Table of band gap, mean nearest-neighbour distance and density for crystals of space group P4mm

The calculations used r2SCAN as implemented in the unnamed code. They were carried out for 9 crystals of space group P4mm. The table gives the resulting band gap, mean nearest-neighbour distance and density. The mean atomic mass is not a result of the calculations. It follows from the formula.

| crystal | band gap (eV) | mean nearest-neighbour distance (Å) | mean atomic mass (u) | density (g/cm³) |
|---|---|---|---|---|
| TiSnO3 | 1.2 | 1.9463 | 43 | 5.374 |
| PbTiO3 | 2.1 | 1.9822 | 61 | 7.599 |
| RbNbO3 | 2.1 | 2.0832 | 45 | 4.637 |
| BaTiO3 | 2.2 | 2.0847 | 47 | 5.967 |
| KNbO3 | 2.0 | 2.0924 | 36 | 4.605 |
| TiPbS3 | 0.4 | 2.4029 | 70 | 4.756 |
| AlCoCuRu | 0.0 | 2.4871 | 63 | 8.486 |
| BaTiS3 | 0.0 | 2.5386 | 56 | 4.126 |
| BaTiSe3 | 0.0 | 2.6623 | 84 | 5.357 |

Crystals with a larger mean nearest-neighbour distance mostly have a smaller band gap. Compare BaTiO3 with TiSnO3. BaTiO3 has the larger mean nearest-neighbour distance of the two, 2.0847 Å against 1.9463 Å. Its band gap is still larger, 2.2 eV against 1.2 eV. This pair is an exception.

Down the group, the mean nearest-neighbour distance rises steadily: BaTiO3 2.0847 Å, BaTiS3 2.5386 Å, BaTiSe3 2.6623 Å. The largest mean nearest-neighbour distance in the table belongs to BaTiSe3, with 2.6623 Å. The smallest belongs to TiSnO3, with 1.9463 Å.